Calculated minimum direct gap and effective electron mass for crystals of three elements

For 15 crystals of three elements, minimum direct gap and effective electron mass were computed using PBE+D3(BJ) in CP2K 2026.2, and the results are collected below. All calculations start from structures relaxed with PBEsol.

| crystal | minimum direct gap (eV) | electron mass (mₑ) |
|---|---|---|
| MgAl2O4 (spinel) | 5.263 | 0.376 |
| Si5GeN8 (Cc) | 4.322 | 0.568 |
| MgSe2O5 (C2/c) | 3.454 | 1.665 |
| AlGaO3 (Cm) | 3.292 | 0.318 |
| Si3Ge3N8 (R3) | 3.029 | 0.346 |
| Si5SnC6 (R3) | 2.840 | 0.365 |
| Al4InP5 (R3m) | 2.046 | 0.340 |
| SiGe5N8 (F-43m) | 1.980 | 0.364 |
| KAuO2 (Cmcm) | 1.941 | 1.211 |
| BiSbO4 (P2_1/c) | 1.460 | 0.510 |
| Ga2InP3 (R3) | 0.963 | 0.116 |
| Ge3Sn3N8 (P-6) | 0.936 | 0.179 |
| Mg2AsI (R3m) | 0.698 | 0.139 |
| Li5PO (F-43m) | 0.631 | 0.126 |
| Li5AsO (F-43m) | 0.425 | 0.080 |

Of all entries, MgSe2O5 has the largest effective electron mass (1.665 mₑ) and Li5AsO the smallest (0.080 mₑ). Crystals with a larger minimum direct gap mostly have a larger effective electron mass as well, though not in every case.

AlGaO3 and BiSbO4 go against this: AlGaO3 has the larger minimum direct gap (3.292 eV against 1.460 eV), yet its effective electron mass is smaller, 0.318 mₑ against 0.510 mₑ. Likewise for Si3Ge3N8 against KAuO2: the minimum direct gap of Si3Ge3N8 is larger, 3.029 eV against 1.941 eV, yet its effective electron mass is smaller, 0.346 mₑ against 1.211 mₑ.